**Table of band gaps for crystals of space group P6_3/mmc**

This entry gives band gaps for 6 crystals of space group P6_3/mmc. The values come from PBEsol calculations in FLEUR MaX-R8.1. Relaxation of the structures was done earlier, with LDA. Unlike the other columns, the mean atomic mass is derived from the formula.

```
crystal  band gap (eV)  mean atomic mass (u)
Na2Te             1.11                    58
K2Te              1.67                    69
NbPbS2            0.00                    91
Rb2Te             1.61                   100
TaPbS2            0.00                   113
Cs2Te             1.91                   131
```

For Na2Te 1.11 eV, K2Te 1.67 eV, Rb2Te 1.61 eV, Cs2Te 1.91 eV, only one element differs, going down its group. The band gap is not monotonic along the series. Sorting by band gap does not put the mean atomic mass in any clear order.

Calculated with PBEsol, band gaps usually come out too small compared with measurement.